Computed maximum atomic spin moment and volume per atom for crystals of space group Pnnm

For 14 crystals of space group Pnnm, the maximum atomic spin moment and volume per atom given in the table were obtained from PBE calculations performed with VASP.

| crystal | max. spin moment of an atom (μB) | volume per atom (Å³) |
|---|---|---|
| Fe2IrB2 | 2.21 | 9.62 |
| Mn2IrSi2 | 2.98 | 13.56 |
| Ca2MnGe3 | 3.49 | 21.75 |
| Ca2GaNiGe2 | 0.00 | 20.97 |
| MnReMoB2 | 1.90 | 10.48 |
| V2IrB2 | 0.00 | 10.29 |
| VAuMoC2 | 0.09 | 11.63 |
| LuV4Sn2 | 0.54 | 18.79 |
| TiCrP4 | 1.09 | 13.87 |
| VSe2 | 1.28 | 19.47 |
| LuFe2Co2Pb2 | 2.50 | 18.21 |
| Lu2NiSi3 | 0.00 | 17.32 |
| ScFe2Co2Ge2 | 2.19 | 13.72 |
| LuY2Ni2 | 0.00 | 22.03 |

- The maximum atomic spin moment does not follow the volume per atom in any evident way across this set.
- For the 3 crystals that contain boron, the mean volume per atom amounts to 10.13 Å³, whereas the other crystals have a mean of 17.39 Å³.
- With volumes per atom of 21.75 Å³ and 22.03 Å³, Ca2MnGe3 and LuY2Ni2 are nearly alike in this respect, whereas their maximum atomic spin moments, 3.49 μB and 0.00 μB, are clearly not.
- The volume per atom is largest for LuY2Ni2 (22.03 Å³) and smallest for Fe2IrB2 (9.62 Å³).

The volumes obtained with PBE usually exceed measured values slightly, and the densities are correspondingly slightly too low.